# Table of band gaps for crystals that contain aluminium

Calculations with r2SCAN+D3(BJ)-ATM in the unnamed plane-wave code were carried out for 8 crystals that contain aluminium, and the resulting band gaps are collected in the table. The crystal structures had been relaxed beforehand with r2SCAN, a different method from the one used here. Unlike the other columns, the mean atomic mass is taken from the formula rather than from the calculations.

\begin{tabular}{lrrr}
\hline
crystal & structure & mean atomic mass (u) & band gap (eV) \\
\hline
Al2In3Sb5 & R3m & 101 & 0.59 \\
AlInBAs3 & Cm & 63 & 0.63 \\
Al2In3As5 & R3m & 77 & 0.72 \\
Al3In3Sb5As & Pmm2 & 92 & 0.78 \\
AlInBP3 & Cm & 41 & 0.87 \\
AlInCu2O4 & P-3m1 & 42 & 1.03 \\
Al2Ga2As3P & P-4m2 & 56 & 1.59 \\
Al2Ga3InP6 & C2 & 47 & 1.88 \\
\hline
\end{tabular}

Mean atomic mass and band gap run roughly against each other: the crystals with a higher mean atomic mass mostly have a smaller band gap. Exceptions exist, such as Al3In3Sb5As compared with AlInBAs3. The mean atomic mass of Al3In3Sb5As (92 u) is higher than that of AlInBAs3 (63 u), but its band gap (0.78 eV) is larger than 0.63 eV.

A further exception is found for Al2Ga2As3P and AlInBP3: Al2Ga2As3P has the higher mean atomic mass of the two (56 u against 41 u), yet its band gap is larger (1.59 eV against 0.87 eV). In terms of band gap, Al2Ga3InP6 comes out on top with 1.88 eV, and Al2In3Sb5 at the bottom with 0.59 eV.